**Results for films that contain phosphorus: minimum direct gap, electron affinity and ionisation energy**

This table collects calculated values of minimum direct gap, electron affinity and ionisation energy for 18 films that contain phosphorus. The calculations used HSE06@PBE as implemented in GPAW 26.7.0. A separate relaxation with PBEsol supplied the crystal structures.

| crystal | crystal structure | film | minimum direct gap (eV) | electron affinity (eV) | ionisation energy (eV) |
|---|---|---|---|---|---|
| Na2PS3(110) | C2/m | 11.1 Å | 4.3 | 1.73 | 5.709 |
| Cd2PI(11-20) | P3m1 | 4.3 Å | 3.3 | 3.12 | 6.157 |
| Zn2PI(11-20) | R3m | 8.1 Å | 2.9 | 3.15 | 6.008 |
| Al3In2P5(100) | Imm2 | 4.0 Å | 2.8 | 3.45 | 6.260 |
| AlGa4As4P(010) | Cm | 4.0 Å | 2.5 | 3.40 | 5.771 |
| GaP(110) | zinc blende | 17.3 Å | 2.4 | 4.03 | 5.736 |
| Li3AgPCl(11-20) | R3m | 14.2 Å | 2.3 | 2.61 | 4.918 |
| Ga5As2P3(110) | – | 10 Å, As at the surface | 2.2 | 4.00 | 5.403 |
| Al4GaP5(100) | Imm2 | 7.7 Å | 2.1 | 4.06 | 6.169 |
| AlInP2(010) | Cm | 6.0 Å | 1.9 | 4.12 | 6.031 |
| Ga3As2P(100) | Pmn2_1 | 7.9 Å | 1.9 | 3.74 | 5.470 |
| BaCdPF(100) | P4/nmm | 6.4 Å | 1.5 | 2.75 | 4.150 |
| Mg3P2(11-20) | P-3m1 | 10.3 Å | 1.5 | 3.26 | 4.773 |
| Al2GaP3(100) | Imm2 | 5.8 Å | 1.3 | 4.94 | 6.014 |
| Al5As4P(100) | I-4 | 4.5 Å | 1.3 | 4.71 | 5.981 |
| GaInAsP(010) | Cm | 6.1 Å | 1.3 | 4.53 | 5.494 |
| Al2InAs2P(100) | I-4m2 | 6.1 Å | 1.3 | 4.77 | 5.510 |
| Ga2AsP(110) | I-42d | 5.9 Å | 1.2 | 4.69 | 5.548 |

On the whole, the crystals with the larger minimum direct gap are those with the smaller electron affinity. One exception is GaP(110). Its minimum direct gap of 2.4 eV exceeds the 1.5 eV of BaCdPF(100), but its electron affinity (4.03 eV) is larger than that of BaCdPF(100) (2.75 eV).